Calculated density of states near the Fermi level, work function and surface energy of films with (311) faces

Here you find 8 films with (311) faces with their density of states near the Fermi level, work function and surface energy, each calculated with PBEsol in Quantum ESPRESSO.

```
crystal     crystal structure    film  DOS within 0.2 eV of the Fermi level (states/eV per atom)  work function (eV)  surface energy (J/m²)
Nb(311)                   bcc   4.0 Å                                                        1.3                3.99                    2.7
Mo(311)                   bcc   3.8 Å                                                        1.0                4.28                    3.3
Cu(311)                   fcc   4.3 Å                                                        0.4                4.48                    1.9
CoSi2(311)           fluorite   9.6 Å                                                        0.5                4.96                    2.3
Rh(311)                   fcc   8.0 Å                                                        1.7                4.97                    2.9
NiSi2(311)           fluorite   8.1 Å                                                        0.3                5.04                    1.6
Pd(311)                   fcc  10.5 Å                                                        2.1                5.04                    2.0
Au(311)                   fcc  11.1 Å                                                        0.3                5.17                    1.2
```

As the surface energy rises, the density of states near the Fermi level tends to rise too. Mo(311) does not fit this tendency: its surface energy is higher than that of Pd(311) (3.3 J/m² against 2.0 J/m²), yet its density of states near the Fermi level is lower, 1.0 states/eV per atom against 2.1 states/eV per atom.